The table lists the formation energy, maximum atomic spin moment and volume per atom of 6 crystals that contain nitrogen, calculated with PBEsol in VASP. The formula alone fixes the mean atomic mass, so it is not a result of the calculations.

```
crystal	structure	formation energy (eV/atom)	mean atomic mass (u)	max. spin moment of an atom (μB)	volume per atom (Å³)
VW2N3	Immm	-0.40	76.77	1.3	9.6
Hf2Nb2CrN5	I4/mmm	-1.37	66.48	2.4	10.5
CrRu2WN4	P3m1	-0.07	61.75	1.8	9.6
Mn3Ga2Co3N2	Pmmm	-0.35	50.91	1.2	10.2
Zr7VN8	P-3m1	-1.51	50.10	1.5	11.9
ZrCrCN	Cm	-0.79	42.31	2.0	10.4
```

As a tendency, the formation energy is lower where the volume per atom is larger. Mn3Ga2Co3N2 breaks this tendency: its volume per atom is larger than that of VW2N3 (10.2 Å³ against 9.6 Å³), yet its formation energy is higher (-0.35 eV/atom against -0.40 eV/atom).